Calculations with LDA in CP2K yielded the mean nearest-neighbour distance, density of states near the Fermi level and Fermi velocity of 9 crystals of three elements, which are listed below.

```
crystal  structure  mean nearest-neighbour distance (Å)  DOS within 0.2 eV of the Fermi level (states/eV per atom)  mean Fermi velocity (×10⁵ m/s)
HgPbBi2     P4/mmm                               3.2897                                                      0.499                           10.24
ZrCdAg2    Heusler                               2.8607                                                      0.361                            5.72
VGaGe2         R3m                               2.6683                                                      0.667                            4.43
ZrZnCu2    Heusler                               2.6292                                                      0.320                            5.72
In2SbN         R3m                               2.3295                                                      0.334                            5.20
CdSiP2        P3m1                               2.2807                                                      0.338                            4.12
Co2PF         R-3m                               2.1953                                                      0.686                            2.73
GaBiN2       P-4m2                               2.0731                                                      0.284                            3.87
MgSiN2       P-6m2                               1.8498                                                      0.542                            2.29
```

- Crystals with a higher Fermi velocity tend to have a larger mean nearest-neighbour distance as well.
- An exception is ZrZnCu2: its Fermi velocity (5.72 ×10⁵ m/s) is higher than that of VGaGe2 (4.43 ×10⁵ m/s), yet its mean nearest-neighbour distance (2.6292 Å) is smaller than that of VGaGe2 (2.6683 Å).
- The mean nearest-neighbour distance is largest for HgPbBi2 (3.2897 Å) and smallest for MgSiN2 (1.8498 Å).